This memo covers 9 crystals of space group Cmc2_1. Their refractive index, Poisson's ratio and volume per atom come from PBEsol calculations run in the unnamed plane-wave code and are given in the table that follows.

```
crystal   long-wavelength refractive index  Poisson's ratio  volume per atom (Å³)
Ti2N2O                                 2.5           0.3756                 16.24
SrZnF4                                 1.6           0.3321                 13.64
MgZrTiO5                               2.1           0.3190                 12.33
Al2InN3                                2.4           0.2871                 11.98
LaTaO4                                 2.3           0.2759                 13.49
AlGa2N3                                2.3           0.2593                 11.07
Si2N2O                                 1.8           0.2024                 11.97
B3As2N                                 3.1           0.1514                 10.52
B3P2N                                  2.9           0.1459                  9.44
```

In most rows, a larger volume per atom is paired with a higher Poisson's ratio. Treat this as a tendency, not a rule. LaTaO4 and MgZrTiO5 go against this tendency. The volume per atom of LaTaO4 (13.49 Å³) is larger than that of MgZrTiO5 (12.33 Å³), yet its Poisson's ratio (0.2759) is lower than the Poisson's ratio of MgZrTiO5 (0.3190). The volume per atom spans a range from 9.44 Å³ for B3P2N up to 16.24 Å³ for Ti2N2O. Averaged over the 4 crystals that contain oxygen, the volume per atom is 13.51 Å³, compared with 11.33 Å³ for the remaining crystals.